### Yttrium vacancies, calculated maximum shift of a host atom and outward shift of the neighbours

For 11 yttrium vacancies, the table lists maximum shift of a host atom and outward shift of the neighbours as calculated at the r2SCAN level in VASP 6.6.1.

\begin{tabular}{lrrrr}
\hline
crystal & crystal structure & defect & max. shift of a host atom (Å) & mean outward shift of neighbours (Å) \\
\hline
YAl3 & P6\_3/mmc & Y vacancy, cell of 23 atoms & 0.26 & -0.151 \\
YAl2 & cubic Laves & Y vacancy, cell of 23 atoms & 0.22 & 0.005 \\
YRh & CsCl type & Y vacancy, cell of 31 atoms & 0.19 & 0.088 \\
YCI & – & Y vacancy, sheet, cell of 23 atoms & 0.19 & 0.135 \\
YHg & CsCl type & Y vacancy, cell of 31 atoms & 0.18 & 0.063 \\
YScAlN3 & Cm & Y vacancy (site 2 of 2), cell of 23 atoms & 0.18 & 0.069 \\
YN & rock salt & Y vacancy, cell of 31 atoms & 0.18 & 0.176 \\
YScN2 & P4/mmm & Y vacancy, cell of 31 atoms & 0.11 & 0.100 \\
YIn3 & Cu3Au type & Y vacancy, cell of 31 atoms & 0.11 & -0.105 \\
YPtBi & half-Heusler & Y vacancy, cell of 23 atoms & 0.10 & 0.073 \\
Y & hcp & Y vacancy, cell of 35 atoms & 0.04 & 0.018 \\
\hline
\end{tabular}

I find the largest value of maximum shift of a host atom for the Y vacancy in YAl3, 0.26 Å, and the smallest for the Y vacancy in Y, 0.04 Å. There is no evident tendency linking outward shift of the neighbours and maximum shift of a host atom among these entries. Taking only the 3 crystals that contain aluminium, the mean maximum shift of a host atom is 0.22 Å, compared with 0.14 Å for all other entries.